### Mean nearest-neighbour distance, formation energy and density in a set of crystals of space group I-4m2

The following table gives calculated values for the mean nearest-neighbour distance, formation energy and density of 13 crystals of space group I-4m2. All values come from rev-vdW-DF2 calculations performed in CP2K 2026.2.

| crystal | mean nearest-neighbour distance (Å) | formation energy (eV/atom) | density (g/cm³) |
|---|---|---|---|
| ZnCd2Te3 | 2.7818 | -0.397 | 5.5 |
| GeBi2Te4 | 3.0770 | -0.065 | 6.9 |
| CdHg4Se5 | 2.7021 | -0.231 | 7.1 |
| GeSb2Te4 | 3.0449 | 0.001 | 5.9 |
| CsNaPdI2Br4 | 2.8645 | -1.128 | 4.5 |
| GeSb2Se4 | 2.8447 | -0.158 | 5.6 |
| Hf2Si3Ge5 | 2.4862 | 0.325 | 5.4 |
| Al2InAsN2 | 2.0981 | -0.471 | 4.7 |
| CdHg4Te5 | 2.8813 | -0.137 | 7.0 |
| Si3Ge5Sn2 | 2.5016 | 0.086 | 4.5 |
| ZnPb2Te3 | 2.9399 | -0.205 | 5.8 |
| Al2GaAsN2 | 2.0514 | -0.611 | 4.3 |
| Si3Ge5Pb2 | 2.5282 | 0.201 | 5.5 |

A larger mean nearest-neighbour distance is usually accompanied by a higher density in this table. An exception is CsNaPdI2Br4 compared with Si3Ge5Pb2. Its mean nearest-neighbour distance is larger: 2.8645 Å versus 2.5282 Å. Its density is lower: 4.5 g/cm³ versus 5.5 g/cm³. Similarly, whereas ZnPb2Te3 has a larger mean nearest-neighbour distance than CdHg4Se5 (2.9399 Å and 2.7021 Å respectively), the density of ZnPb2Te3 is lower than that of CdHg4Se5, with values of 5.8 g/cm³ and 7.1 g/cm³. GeSb2Se4 and CdHg4Te5 have nearly the same mean nearest-neighbour distance, 2.8447 Å and 2.8813 Å, yet their densities differ clearly, at 5.6 g/cm³ and 7.0 g/cm³.